Crystals of four elements: mean nearest-neighbour distance and density

This table covers mean nearest-neighbour distance and density for 13 crystals of four elements. The numbers come from calculations. They were run in VASP with PBE.

| crystal | mean nearest-neighbour distance (Å) | density (g/cm³) |
|---|---|---|
| InAuH2O4 (Pm) | 1.4324 | 7.5 |
| ZrTiGeO6 (P3m1) | 2.0391 | 5.6 |
| NbCr2CN2 (P3m1) | 2.0735 | 7.1 |
| ZrMn2SnO6 (R3) | 2.0767 | 5.6 |
| Ba2ScNbO6 (Fm-3m) | 2.2073 | 5.9 |
| BaSrZr2O6 (R3m) | 2.2369 | 5.6 |
| TiNbAlC (P-3m1) | 2.3324 | 5.2 |
| TiNiPt2Si4 (Pm) | 2.4276 | 8.5 |
| Al3NiRhIr (P4mm) | 2.5606 | 9.2 |
| Al5GaSb5As (Pmm2) | 2.6271 | 4.2 |
| Ni3Cu2AgSn2 (Pmm2) | 2.6488 | 9.3 |
| CsRbLu2Se4 (C2/m) | 3.0109 | 5.9 |
| Cs2HgPbBr6 (P4/mmm) | 3.0898 | 4.8 |

The top value of the mean nearest-neighbour distance belongs to Cs2HgPbBr6: 3.0898 Å. The bottom value belongs to InAuH2O4: 1.4324 Å. In this set, the density does not follow the mean nearest-neighbour distance in any clear way. A similar mean nearest-neighbour distance does not mean a similar density. Al5GaSb5As has 2.6271 Å and Ni3Cu2AgSn2 has 2.6488 Å. Yet their density values are 4.2 g/cm³ and 9.3 g/cm³.